# Table of density, elastic constant C12 and mean nearest-neighbour distance for crystals of two elements

I ran r2SCAN+D4 calculations in VASP 6.6.1 for 17 crystals of two elements, and the table collects the resulting density, elastic constant C12 and mean nearest-neighbour distance.

```
crystal               density (g/cm³)  C12 (GPa)  mean nearest-neighbour distance (Å)
BN (zinc blende)                3.514        181                                 1.56
Cu2O (Pn-3m)                    6.218        126                                 1.84
AlN (zinc blende)               3.295        166                                 1.89
GaN (zinc blende)               6.140        159                                 1.94
InN (zinc blende)               6.884        123                                 2.16
In2O (Pn-3m)                    6.467         52                                 2.17
GaS (R-3m)                      3.883         42                                 2.33
InP (zinc blende)               4.752         54                                 2.55
Al2Au (antifluorite)            7.768        101                                 2.59
Ga2Au (antifluorite)            9.978         83                                 2.63
ZnTe (zinc blende)              5.684         41                                 2.64
In2Au (antifluorite)           10.089         60                                 2.84
AuSb2 (fluorite)                9.279         80                                 2.95
LaSb (rock salt)                6.192         16                                 3.27
CaCd (CsCl type)                4.601         28                                 3.29
LaBi (rock salt)                7.892         14                                 3.32
CaTl (CsCl type)                7.117         31                                 3.33
```

Of all the entries, BN comes out with the highest elastic constant C12 (181 GPa) and LaBi with the lowest (14 GPa). On the whole, the mean nearest-neighbour distance goes down as the elastic constant C12 goes up: where the elastic constant C12 is higher, the mean nearest-neighbour distance is usually smaller. An example that does not fit is Ga2Au against In2O: 83 GPa against 52 GPa in elastic constant C12, but 2.63 Å against 2.17 Å in mean nearest-neighbour distance, so the mean nearest-neighbour distance of Ga2Au is larger.